We calculated the band gap on the k-point mesh and formation energy of 7 crystals of space group Pmmn with PBE+U, using VASP 6.6.1, and collected the results in this table. Gaps under 0.1 eV are given as zero. The mean atomic mass is taken from the formula rather than from the calculations.

<table>
<tr><th>crystal</th><th>gap on the k-point mesh (eV)</th><th>formation energy (eV/atom)</th><th>mean atomic mass (u)</th></tr>
<tr><td>RbNa2NiO3</td><td>1.5</td><td>−1.35</td><td>34.0</td></tr>
<tr><td>KNaMn4O8</td><td>0.5</td><td>−1.98</td><td>29.3</td></tr>
<tr><td>MnCdCoO4</td><td>0.0</td><td>−1.54</td><td>41.5</td></tr>
<tr><td>CsVF4</td><td>2.4</td><td>−3.23</td><td>43.3</td></tr>
<tr><td>BaV2NiO7</td><td>0.0</td><td>−2.25</td><td>37.3</td></tr>
<tr><td>CaV2O5</td><td>2.2</td><td>−2.81</td><td>27.7</td></tr>
<tr><td>KVF4</td><td>2.4</td><td>−3.22</td><td>27.7</td></tr>
</table>

On average, the band gap on the k-point mesh is 1.8 eV for the 4 crystals that contain vanadium and 0.7 eV for the rest. There is a general tendency here: the band gap on the k-point mesh is mostly smaller where the formation energy is higher. Not every pair fits. The formation energy of RbNa2NiO3 is higher than that of BaV2NiO7 (−1.35 eV/atom against −2.25 eV/atom), and still the band gap on the k-point mesh of RbNa2NiO3 is larger (1.5 eV against 0.0 eV).